**Calculated elastic constant C44 and elastic constant C13 of crystals of space group P4mm**

We compute the elastic constant C44 and elastic constant C13 of 14 crystals of space group P4mm with PET-OMat-S, using UPET, and collect the results in the table below.

```json
[
  {"crystal": "Co2NiPt", "C44 (GPa)": 120.3, "C13 (GPa)": 184.1},
  {"crystal": "Nb2W2CN", "C44 (GPa)": 118.6, "C13 (GPa)": 193.3},
  {"crystal": "Al3NiCuRh", "C44 (GPa)": 103.2, "C13 (GPa)": 124.7},
  {"crystal": "Ta2CuRu", "C44 (GPa)": 103.1, "C13 (GPa)": 168.0},
  {"crystal": "Al3CoPtRh", "C44 (GPa)": 100.5, "C13 (GPa)": 163.7},
  {"crystal": "Al3Ni2Cu3", "C44 (GPa)": 85.2, "C13 (GPa)": 114.1},
  {"crystal": "TiTaCoRu", "C44 (GPa)": 78.4, "C13 (GPa)": 165.2},
  {"crystal": "TiTaRhRu", "C44 (GPa)": 67.5, "C13 (GPa)": 166.8},
  {"crystal": "Sc2V2SiGe", "C44 (GPa)": 65.7, "C13 (GPa)": 70.5},
  {"crystal": "ScTaGe2Te2", "C44 (GPa)": 63.3, "C13 (GPa)": 60.4},
  {"crystal": "Mn2Al2GaSi", "C44 (GPa)": 47.9, "C13 (GPa)": 63.3},
  {"crystal": "Cd3CoCu3Ag", "C44 (GPa)": 47.2, "C13 (GPa)": 87.3},
  {"crystal": "BaTaAl4Au4", "C44 (GPa)": 2.7, "C13 (GPa)": 72.3},
  {"crystal": "BaTiAl4Au4", "C44 (GPa)": 1.1, "C13 (GPa)": 67.0}
]
```

With 120.3 GPa, Co2NiPt reaches the highest elastic constant C44 of the set. BaTiAl4Au4 marks the other end with 1.1 GPa. The elastic constant C44 and the elastic constant C13 follow a common trend: where the elastic constant C44 is higher, the elastic constant C13 is usually higher too. Compared with TiTaRhRu, Al3NiCuRh has a higher elastic constant C44 (103.2 GPa against 67.5 GPa), yet a lower elastic constant C13 (124.7 GPa against 166.8 GPa), contrary to the trend. For the 3 entries that contain nickel, the average elastic constant C44 comes to 102.9 GPa, while the remaining entries average 63.3 GPa.